## Volume per atom and formation energy of crystals of space group Pnma

The table holds calculated volume per atom and formation energy for 8 crystals of space group Pnma. The method was PBE, and the program was VASP. Note the mean atomic mass column. It is taken from the formula, not from the calculations.

| crystal | volume per atom (Å³) | mean atomic mass (u) | formation energy (eV/atom) |
|---|---|---|---|
| TmNiPb | 20.8 | 145 | -0.40 |
| ZrTe | 24.7 | 109 | -0.88 |
| TaVP | 14.0 | 88 | -0.83 |
| LuNiSi | 16.1 | 87 | -0.86 |
| TbMnSi | 18.6 | 81 | -0.53 |
| ErCo2P | 14.0 | 79 | -0.74 |
| CrNiSi | 12.1 | 46 | -0.38 |
| Fe3Si3P | 12.1 | 40 | -0.41 |

As a rule, the volume per atom is larger in the crystals whose mean atomic mass is higher. The rule is not strict. Not every pair follows the trend. Take TaVP and TbMnSi, with a mean atomic mass of 88 u and 81 u. The volume per atom values are 14.0 Å³ and 18.6 Å³. So the volume per atom of TaVP is smaller, against the trend. Now group the crystals. Those that contain phosphorus number 3. Their volume per atom averages 13.4 Å³, against 18.5 Å³ for the others.